## Formation energy and volume per atom of crystals that contain magnesium

Calculations with SevenNet-0, run in SevenNet, provide the formation energy and volume per atom of the 10 crystals that contain magnesium in the table below.

| crystal | structure | formation energy (eV/atom) | volume per atom (Å³) |
|---|---|---|---|
| MgSnSb2 | R3m | -0.14 | 35.805 |
| Mg3HgTe4 | R3m | -0.72 | 35.100 |
| RbNaMgF4 | P4/mmm | -2.87 | 17.595 |
| Mg2Cd3O5 | R3m | -1.63 | 15.088 |
| MgZnCd2O4 | P-4m2 | -1.53 | 14.563 |
| Mg2ZnCd2O5 | Cm | -1.75 | 14.064 |
| MgZn5O6 | Cm | -1.67 | 12.380 |
| Mg3PbF8 | Pm-3m | -3.00 | 12.174 |
| MgZnGeO4 | Imma | -1.96 | 10.582 |
| MgZnSi2O6 | R3 | -2.45 | 9.192 |

The volume per atom and the formation energy tend to rise together: a larger volume per atom usually comes with a higher formation energy. RbNaMgF4 runs against this tendency: its volume per atom is larger than that of MgZn5O6 (17.595 Å³ against 12.380 Å³), yet its formation energy is lower (-2.87 eV/atom against -1.67 eV/atom). The comparison of Mg3PbF8 with MgZnSi2O6 shows the same kind of departure. With 12.174 Å³ against 9.192 Å³, Mg3PbF8 has the larger volume per atom, but its formation energy of -3.00 eV/atom is lower than that of MgZnSi2O6, which is -2.45 eV/atom. If we average over the 6 crystals that contain oxygen, we obtain a volume per atom of 12.645 Å³. The remaining crystals give 25.169 Å³.